Calculations with PBE in CP2K yield the density of states near the Fermi level and volume per atom of 16 crystals of space group Pmmn, which the table collects.

```
crystal,DOS within 0.2 eV of the Fermi level (states/eV per atom),volume per atom (Å³)
RuB2,0.22,9.1
ZrVN2,0.52,10.3
HfTiN2,0.36,10.6
TaNbN2,0.42,10.7
ZrTiN2,0.34,10.9
CoSi,0.53,11.2
HfTiC2,0.14,11.4
NiSi,0.31,11.8
ZrHfN2,0.27,11.9
Nb2SiC,0.58,14.4
PtIr3,1.09,14.7
CuAu,0.29,15.1
Ru3Sb,1.05,15.6
TaNbP2,0.61,16.2
AgAu,0.30,17.8
InAs,0.36,23.6
```

The density of states near the Fermi level does not follow the volume per atom in any recognisable way within this table. Averaged over the 5 crystals that contain nitrogen, the volume per atom is 10.9 Å³. Over the remaining crystals it is 14.6 Å³.